## Crystals that contain scandium: effective electron mass and band gap

Listed here are 7 crystals that contain scandium, each with its effective electron mass and band gap as calculated in FLEUR at the PBE level. Before these calculations, all structures were relaxed with PBEsol.

```
crystal            electron mass (mₑ)  band gap (eV)
ScTaO4 (P2_1)                   1.995          3.228
LaYSc2O6 (P4/mmm)               0.634          2.595
YScInN3 (P3m1)                  0.474          1.187
Sc2CdO4 (spinel)                0.367          2.902
YScAl2N4 (Pmm2)                 0.352          0.804
YSc2InN4 (Pmm2)                 0.271          0.748
Y6ScGaN8 (P2/m)                 0.192          0.320
```

As a rule of thumb for this table, a larger effective electron mass goes along with a larger band gap, though not in every case. LaYSc2O6 and Sc2CdO4 break the pattern: LaYSc2O6 has the larger effective electron mass of the two (0.634 mₑ versus 0.367 mₑ), and still its band gap (2.595 eV) is smaller than that of Sc2CdO4 (2.902 eV). With PBE, calculated band gaps tend to come out smaller than the measured values.